### Crystals of space group P4mm: bulk modulus, density and elastic constant C33

We calculated the bulk modulus, density and elastic constant C33 of 8 crystals of space group P4mm. The method was PET-MAD-S 1.6, and the program was UPET.

```
crystal	bulk modulus (GPa)	density (g/cm³)	C33 (GPa)
NaSr2SiBr	15	2.4	26
Cs2Na2PBr	15	3.3	25
NaSr2SiI	17	2.8	28
NaSr2SiCl	18	2.1	32
Rb2Mg2SbP	25	3.4	37
Ca4InBi	29	4.0	67
TiWGe2	150	10.1	354
Mo2Si3Ge	182	7.0	448
```

The elastic constant C33 ranges from 25 GPa for Cs2Na2PBr to 448 GPa for Mo2Si3Ge. In most cases, a crystal with a higher elastic constant C33 also has a higher bulk modulus. This is a tendency, not a law.